The table below collects the density and volume per atom for 16 crystals that contain nitrogen, computed with PBE in the unnamed plane-wave code. Unlike the other columns, the mean atomic mass follows from the formula alone.

| crystal | density (g/cm³) | volume per atom (Å³) | mean atomic mass (u) |
|---|---|---|---|
| BaTlN (I4mm) | 5.69 | 34.58 | 119 |
| Ge3BiN (Pm-3m) | 7.56 | 19.37 | 88 |
| Ta5N (P-3m1) | 15.60 | 16.30 | 153 |
| Lu2ScN3 (P-6m2) | 7.71 | 15.69 | 73 |
| Os2N (cubic Laves) | 14.41 | 15.15 | 131 |
| AlGaC4N4 (Cmmm) | 2.43 | 13.71 | 20 |
| LuScN2 (P4/mmm) | 8.22 | 12.52 | 62 |
| Sc2AlN2 (I4/mmm) | 3.85 | 12.51 | 29 |
| ZrAl3B3N (P6/mmm) | 3.70 | 12.27 | 27 |
| Al3RuN (P4/mmm) | 5.37 | 12.13 | 39 |
| Al3BN2 (P3m1) | 2.80 | 11.82 | 20 |
| HfN (R-3m) | 13.86 | 11.53 | 96 |
| ScAlN2 (P3m1) | 3.62 | 11.48 | 25 |
| ZrRuN2 (P4/mmm) | 8.68 | 10.54 | 55 |
| B6N (P-1) | 1.95 | 9.59 | 11 |
| B3N (P-4m2) | 2.86 | 6.73 | 12 |

Of all the crystals here, BaTlN gives the largest volume per atom, 34.58 Å³, and B3N the smallest volume per atom, 6.73 Å³. Most of the time, the crystal with the larger volume per atom is also the one with the higher mean atomic mass.

One exception is AlGaC4N4 against HfN: AlGaC4N4 has the larger volume per atom (13.71 Å³ against 11.53 Å³), yet its mean atomic mass is lower, 20 u against 96 u. In volume per atom, HfN and ScAlN2 are almost level, 11.53 Å³ against 11.48 Å³. In mean atomic mass they are clearly apart, 96 u against 25 u.

Measured volumes are usually a little smaller than those from PBE, so its densities are slightly too low.